Computed volume per atom and net spin moment per atom, crystals of four elements

Given: the volume per atom and net spin moment per atom of 14 crystals of four elements, as calculated with PBE in VASP 6.6.1. Unlike the other columns, the mean atomic mass comes from the formula, not from the calculations.

| crystal | structure | mean atomic mass (u) | volume per atom (Å³) | net moment per atom (μB) |
|---|---|---|---|---|
| Nb2MnFe3Si3 | Ima2 | 55 | 13.18 | 0.768 |
| Nb3Mn2CoB | Fd-3m | 65 | 13.96 | 0.633 |
| Zr6Mn6Zn16Cu | Fm-3m | 69 | 15.97 | 0.550 |
| YScV2O6 | P-3m1 | 33 | 12.00 | 0.321 |
| Ta4FeTe4Se4 | F-43m | 124 | 25.30 | 0.311 |
| Sr2VCrO6 | Fm-3m | 37 | 11.54 | 0.275 |
| GaInCu2O5 | P6_3/mmc | 44 | 12.09 | 0.215 |
| Sr2HfRuO6 | P4/mbm | 55 | 13.13 | 0.199 |
| HfTiV2O8 | Immm | 38 | 10.88 | 0.167 |
| LaTaVO6 | P312 | 52 | 13.60 | 0.111 |
| Li2CdNi11Bi7 | Pm | 106 | 17.64 | 0.000 |
| ScV2SiB | Cmcm | 37 | 14.58 | 0.000 |
| Ta7Mn6B2C6 | P6/m | 80 | 11.29 | 0.000 |
| Sr2Ni4Cu2P5 | I4/mmm | 53 | 15.16 | 0.000 |

Those that contain manganese, 4 in all, average 0.488 μB in net spin moment per atom. The remaining crystals average 0.160 μB. The mean atomic mass gives no clear guide to the net spin moment per atom here. Calculations of this kind do not establish that all these crystals can be made, and some are known only on paper.